# Calculated values of defect formation energy, outward shift of the neighbours and maximum shift of a host atom for a set of sulfur vacancies

We ran MACE-MPA-0+D3(BJ) calculations in MACE for 18 sulfur vacancies, and the table shows the resulting defect formation energy, outward shift of the neighbours and maximum shift of a host atom.

| crystal | crystal structure | defect | defect formation energy (eV) | mean outward shift of neighbours (Å) | max. shift of a host atom (Å) |
|---|---|---|---|---|---|
| TiSnSeS3 | P3m1 | S vacancy (site 1 of 3), cell of 23 atoms | 2.400 | 0.275 | 0.3 |
| HfTiS4 | Pc | S vacancy (site 4 of 4), cell of 23 atoms | 2.206 | 0.140 | 0.3 |
| ZrHf2TiS8 | P2/m | S vacancy (next to 2 Hf and 1 Ti), cell of 23 atoms | 3.294 | 0.138 | 0.2 |
| Hf3TiS8 | P2/m | S vacancy (site 1 of 4), cell of 23 atoms | 3.331 | 0.134 | 0.2 |
| HfSeS | P3m1 | S vacancy (site 2 of 3), cell of 35 atoms | 3.848 | 0.126 | 0.1 |
| ZrHfS4 | P-3m1 | S vacancy (next to 3 Zr), cell of 23 atoms | 3.162 | 0.102 | 0.1 |
| GaInS2 | R3m | S vacancy (next to 3 Ga), cell of 27 atoms | 3.169 | 0.045 | 0.1 |
| Mo4SeS7 | Cm | S vacancy (site 4 of 7), cell of 23 atoms | 3.110 | -0.019 | 0.1 |
| WTeS | P-6m2 | S vacancy, −1.2% biaxial strain in the (0001) plane, cell of 23 atoms | 3.666 | -0.038 | 0.1 |
| MgIn2S4 | spinel | S vacancy, cell of 27 atoms | 3.116 | -0.067 | 1.3 |
| ZrSn3Se5S3 | Pm | S vacancy (next to 1 Sn and 2 Zr), cell of 23 atoms | 2.356 | -0.073 | 1.0 |
| W2Se3S | P3m1 | S vacancy, cell of 23 atoms | 3.650 | -0.077 | 0.1 |
| Na2SO4 | Fddd | S vacancy, cell of 27 atoms | 14.761 | -0.195 | 0.2 |
| Ga8Se5S3 | P3m1 | S vacancy (site 1 of 3), cell of 47 atoms | 3.079 | -0.269 | 0.3 |
| Cd3Se2S | Cm | S vacancy (site 1 of 2), cell of 35 atoms | 2.824 | -0.305 | 0.7 |
| CdHg4S5 | I-4m2 | S vacancy (site 3 of 3), cell of 29 atoms | 1.925 | -0.330 | 0.9 |
| Ga2SeS | R3m | S vacancy, cell of 51 atoms | 2.912 | -0.390 | 0.4 |
| CdHgS2 | P3m1 | S vacancy (site 5 of 6), cell of 35 atoms | 2.213 | -0.427 | 1.1 |

Among the crystals in the table, the S vacancy in Na2SO4 has the highest defect formation energy at 14.761 eV, and the S vacancy in CdHg4S5 has the lowest at 1.925 eV. Looking at defect formation energy and maximum shift of a host atom side by side, most crystals with a higher defect formation energy show a smaller maximum shift of a host atom. The trend does not hold for the S vacancy in MgIn2S4 and the S vacancy in HfTiS4. The S vacancy in MgIn2S4 has a higher defect formation energy than the S vacancy in HfTiS4 (3.116 eV and 2.206 eV). Its maximum shift of a host atom of 1.3 Å is still larger than the 0.3 Å of the S vacancy in HfTiS4. Although the S vacancy in TiSnSeS3 and the S vacancy in ZrSn3Se5S3 match closely in defect formation energy, at 2.400 eV and 2.356 eV, they differ clearly in maximum shift of a host atom, at 0.3 Å and 1.0 Å.

Defect energies are given for neutral defects, with atoms exchanged with the pure elements.